### Calculated maximum shift of a host atom and defect formation energy of selenium vacancies

The table below lists the calculated maximum shift of a host atom and defect formation energy of 9 selenium vacancies. All values were obtained with MACE-MPA-0+D3(BJ) in MACE 0.3.16.

```
crystal     crystal structure                                                       defect  max. shift of a host atom (Å)  defect formation energy (eV)
BiSbSe3                     –  Se vacancy (next to 2 Bi and 1 Sb), sheet, cell of 19 atoms                            0.2                          1.57
Hf3TiSe4S4               P3m1                   Se vacancy (site 3 of 4), cell of 47 atoms                            0.2                          2.10
In4Se3S                  P3m1                   Se vacancy (site 1 of 3), cell of 31 atoms                            0.3                          2.40
MoSe2                       –                          Se vacancy, sheet, cell of 35 atoms                            0.1                          2.67
WMoSe3S                  P3m1                   Se vacancy (site 2 of 3), cell of 23 atoms                            0.1                          2.80
W2Se3S                   P3m1                   Se vacancy (site 1 of 3), cell of 23 atoms                            0.2                          2.80
Mo4TeSe7                 P3m1                   Se vacancy (site 5 of 7), cell of 35 atoms                            0.1                          2.96
W4Se7S                   P3m1                   Se vacancy (site 2 of 7), cell of 35 atoms                            0.0                          2.99
Ga4TeSe2S                P3m1                   Se vacancy (site 1 of 2), cell of 31 atoms                            0.1                          3.00
```

Of all the entries, the Se vacancy in Ga4TeSe2S reaches the highest defect formation energy, 3.00 eV, whereas the Se vacancy in BiSbSe3 shows the lowest, 1.57 eV. In general, the maximum shift of a host atom is smaller where the defect formation energy is higher, although the trend is not strict. Compare the Se vacancy in In4Se3S with the Se vacancy in BiSbSe3. The defect formation energy is higher for the Se vacancy in In4Se3S (2.40 eV against 1.57 eV), but the maximum shift of a host atom of the Se vacancy in In4Se3S is larger (0.3 Å against 0.2 Å). Averaged over the 3 crystals that contain tungsten, the defect formation energy is 2.86 eV, compared with 2.45 eV for the remaining ones. All defects considered are neutral, with energies given for atoms exchanged with the pure elements.